## Table of change in volume per atom and distance to the site's neighbours for point defects in crystals that contain calcium

Here are 16 point defects in crystals that contain calcium. For each I give the change in volume per atom and distance to the site's neighbours as I calculated them at the PET-OMat-S+D3(BJ) level with UPET.

| crystal | crystal structure | defect | change in volume (%) | mean distance to neighbours (Å) |
|---|---|---|---|---|
| CaLi6Cl8 | Fm-3m | Cd-doped, cell of 30 atoms | 4.82 | 2.797 |
| CaAl2O4 | P2_1/m | 3.12% P | 3.84 | 2.236 |
| Na3CaYSe4 | P-43m | Sr-doped, cell of 36 atoms | 3.49 | 3.049 |
| CaGe2O5 | Pbam | Sn-doped, cell of 32 atoms | 2.73 | 2.056 |
| CaCl2 | Pnnm | Te-doped, cell of 24 atoms | 2.47 | 3.041 |
| BaCa2AsP | P4mm | Te-doped, cell of 30 atoms | 2.46 | 3.064 |
| CaH2CClO3 | C2/m | Br-doped, cell of 32 atoms | 1.26 | 2.178 |
| CaLa2S4 | I-42d | Se-doped, cell of 28 atoms | 0.83 | 3.113 |
| CaLiSb | P4/nmm | Bi-doped, +1% biaxial strain in the (001) plane, cell of 24 atoms | 0.54 | 3.069 |
| CaCdF4 | Pmmn | Ag-doped, cell of 24 atoms | 0.32 | 2.386 |
| CaLa2RuO6 | R-3 | Fe-doped, cell of 40 atoms | 0.03 | 2.023 |
| CaMg5Te6 | Cm | 10% Ga | −0.11 | 2.803 |
| CaO2 | C2/c | 12.5% Y | −0.63 | 2.344 |
| CaSnB2O6 | R-3 | Ga-doped, cell of 40 atoms | −0.68 | 2.022 |
| CaLu2S4 | spinel | In-doped, cell of 28 atoms | −0.86 | 2.602 |
| CaPbF4 | P2_1/m | 12.5% O | −2.90 | 2.323 |

Change in volume per atom and distance to the site's neighbours don't seem to be connected here in any obvious way. The 6 crystals that contain oxygen have a mean distance to the site's neighbours of 2.143 Å. For the others it is 2.825 Å.